**Calculated density, formation energy and mean nearest-neighbour distance of crystals of three elements**

Using r2SCAN in VASP, the density, formation energy and mean nearest-neighbour distance were calculated for 10 crystals of three elements, and these values make up the table below. The column for mean atomic mass follows from the formula alone and is therefore not a calculated result.

| crystal | mean atomic mass (u) | density (g/cm³) | formation energy (eV/atom) | mean nearest-neighbour distance (Å) |
|---|---|---|---|---|
| Sr2PbO4 (I4/mmm) | 64 | 6.494 | −2.2209 | 2.1974 |
| In2PO5 (P-1) | 43 | 5.629 | −2.1372 | 1.7647 |
| Sc5Al2P7 (C2/m) | 35 | 3.231 | −1.2531 | 2.5641 |
| YGaN2 (P-4m2) | 47 | 5.288 | −1.0024 | 2.0734 |
| Sn2Pb3Se5 (C2/m) | 125 | 7.271 | −0.5686 | 3.0246 |
| TaCu3Se4 (I-42m) | 86 | 6.543 | −0.4487 | 2.4152 |
| GaBP2 (P3m1) | 36 | 3.751 | −0.2155 | 2.0820 |
| Al2SbAs (P-6m2) | 63 | 5.022 | −0.1028 | 2.7023 |
| GeSb2S4 (R-3m) | 63 | 4.500 | −0.0519 | 2.5250 |
| Ge6SnPb (P3m1) | 95 | 5.955 | 0.1580 | 2.5357 |

At 7.271 g/cm³, the density of Sn2Pb3Se5 is the highest in the table, whereas Sc5Al2P7 has the lowest density, with 3.231 g/cm³. There is a tendency in the table for a higher density to go together with a higher mean atomic mass, even if not every crystal fits it. One exception can be seen when comparing In2PO5 with GeSb2S4. Although In2PO5 has the higher density (5.629 g/cm³ against 4.500 g/cm³), its mean atomic mass of 43 u is lower than that of GeSb2S4, which is 63 u. Although the atoms of GeSb2S4 are heavier, it is the less dense of the two. This is because they take up more room, with a volume per atom of 23.43 Å³ compared with 12.56 Å³ for In2PO5, and density is the mean atomic mass divided by the volume per atom.